We calculated the density and mean nearest-neighbour distance of 8 crystals of space group Pm-3m with PBEsol, using CP2K, and collect the results here. Unlike the other columns, the mean atomic mass is taken from the formula rather than calculated.

| crystal | density (g/cm³) | mean atomic mass (u) | mean nearest-neighbour distance (Å) |
|---|---|---|---|
| Y4PTe3 | 5.9 | 96.2 | 2.998 |
| Y4PSe3 | 5.7 | 77.9 | 2.840 |
| Ca4S3O | 2.7 | 34.1 | 2.756 |
| Y4PS3 | 4.8 | 60.3 | 2.749 |
| Ca3GeO | 3.4 | 41.8 | 2.541 |
| Si | 2.9 | 28.1 | 2.523 |
| Ti3SnC | 6.1 | 54.9 | 2.285 |
| Mg3CdF8 | 4.2 | 28.1 | 2.196 |

- The mean nearest-neighbour distance is largest for Y4PTe3, with 2.998 Å, and smallest for Mg3CdF8, with 2.196 Å.
- On the whole, a higher mean atomic mass goes with a larger mean nearest-neighbour distance, but not in every case.
- One exception is Ti3SnC, with a mean atomic mass of 54.9 u and a mean nearest-neighbour distance of 2.285 Å, compared with Ca4S3O, with a mean atomic mass of 34.1 u and a mean nearest-neighbour distance of 2.756 Å. Its mean atomic mass is higher, but its mean nearest-neighbour distance is smaller.
- Along Y4PS3 2.749 Å, Y4PSe3 2.840 Å, Y4PTe3 2.998 Å, where one element moves down its group and the rest stays the same, the mean nearest-neighbour distance goes up at every step.